**Results for crystals that contain zinc: refractive index at 589 nm and formation energy**

For 15 crystals that contain zinc, the refractive index at 589 nm and formation energy were calculated with HSE06 using VASP 6.6.1. The results are given in the table below. The mean atomic mass column was determined from the composition alone and did not depend on the calculations.

| crystal | structure | refractive index at 589 nm | formation energy (eV/atom) | mean atomic mass (u) |
|---|---|---|---|---|
| Mg5ZnO6 | P-6m2 | 1.7 | -2.5819 | 24 |
| Mg4ZnSnO6 | P-3m1 | 1.5 | -2.1701 | 31 |
| Zn2SiO4 | I-42d | 1.7 | -2.1831 | 32 |
| Mg3ZnS4 | P-43m | 2.1 | -1.3870 | 33 |
| Zn4SiGeO8 | I-4 | 1.7 | -1.9309 | 35 |
| Zn2GeO4 | I-42d | 1.8 | -1.6858 | 38 |
| Mg4ZnHgO6 | P-3m1 | 2.0 | -2.1043 | 38 |
| Mg3ZnSe2S2 | Cmm2 | 2.2 | -1.3208 | 45 |
| Mg3ZnSe2S2 | Pm | 2.2 | -1.3233 | 45 |
| ZnS | P6_3mc | 2.3 | -0.9423 | 49 |
| Mg2ZnAs2 | P3m1 | 3.7 | -0.5907 | 53 |
| Mg3ZnSe4 | P-43m | 2.2 | -1.2708 | 57 |
| ZnSnP2 | I-42d | 3.4 | -0.2504 | 62 |
| Mg4ZnHgAs4 | P3m1 | 4.2 | -0.5031 | 66 |
| ZnCuAgSiSe4 | I-4 | 2.8 | -0.5075 | 73 |

In most cases, a higher refractive index at 589 nm was accompanied by a higher formation energy. The trend was broken by Mg5ZnO6 and Mg4ZnSnO6: although the refractive index at 589 nm was higher for Mg5ZnO6 (1.7) than for Mg4ZnSnO6 (1.5), the formation energy of Mg5ZnO6 was lower, at -2.5819 eV/atom against -2.1701 eV/atom.